The table that follows gathers 13 crystals of space group P4/mmm that contain tellurium together with their lattice parameter a, density and minimum optical phonon frequency. The values are not measured but calculated, with SevenNet-l3i5 as implemented in SevenNet 0.13.0.

```
crystal,a (Å),density (g/cm³),min. optical phonon at Γ (cm⁻¹)
SnPb3Te3S,4.5340,7.310,-82
Eu2TeS,4.4334,6.238,27
GaInTe2,4.3513,6.280,31
Hg4Te2SeS,4.2271,9.175,-69
Cd4Te2SeS,4.1786,6.600,-77
TiPbTeO2,4.1112,7.212,-516
Mg3Ag2P2Te,4.0242,4.967,-104
CaRuTeO2,4.0229,5.469,-180
Mg4Te2SeS,4.0183,4.142,-102
Ge6TeSe2S3,3.9886,5.046,-160
Zn4Te2SeS,3.9190,6.103,-117
Mg6TeSe2S3,3.8711,3.582,-89
Zn6TeSe2S3,3.7954,5.633,-115
```

The highest density in the table belongs to Hg4Te2SeS and the lowest to Mg6TeSe2S3. On the whole, crystals with a higher density also have a larger lattice parameter a, although the rule is not without exceptions. I note an exception in Zn4Te2SeS and Mg3Ag2P2Te. Although Zn4Te2SeS has a higher density (6.103 g/cm³) than Mg3Ag2P2Te (4.967 g/cm³), its lattice parameter a of 3.9190 Å is smaller than the 4.0242 Å found for Mg3Ag2P2Te. Likewise, Zn6TeSe2S3 has a higher density than Mg4Te2SeS, at 5.633 g/cm³ against 4.142 g/cm³, while its lattice parameter a of 3.7954 Å is nonetheless smaller than the value of 4.0183 Å for Mg4Te2SeS. A steady rise of the density appears in the series Zn4Te2SeS 6.103 g/cm³, Cd4Te2SeS 6.600 g/cm³, Hg4Te2SeS 9.175 g/cm³, in which only one element changes, moving down a group. Among the crystals that contain magnesium, of which there are 3, the density averages 4.230 g/cm³, while among the rest it averages 6.507 g/cm³. Readers of the table should take each negative phonon frequency as an imaginary frequency. A structure with one of these is not stable in the form shown.